The table below lists the band gap and surface energy of 7 films that contain tellurium, all calculated with PBEsol in VASP.

\begin{tabular}{lrrrr}
\hline
crystal & crystal structure & film & band gap (eV) & surface energy (J/m²) \\
\hline
LiScTe4(001) & P2\_1/c & 7.0 Å & 0.570 & 0.188 \\
NbTe4(110) & P4/mcc & 9.2 Å & 0.000 & 0.220 \\
Pb2Bi2Te5(010) & Cm & 9.5 Å & 0.258 & 0.263 \\
ZnCd2Te2S(11-20) & P3m1 & 8.6 Å & 1.480 & 0.270 \\
Na2LiTe3(100) & Cmcm & 21.1 Å & 0.000 & 0.304 \\
Pd2TeSe3(100) & P2\_1 & 18.9 Å & 0.000 & 0.369 \\
Li2Te(311) & antifluorite & 11.8 Å & 2.128 & 0.608 \\
\hline
\end{tabular}

The band gap does not follow the surface energy in any obvious way here. Li2Te(311) stands out with the highest surface energy in the table (0.608 J/m²), and LiScTe4(001) has the lowest surface energy (0.188 J/m²).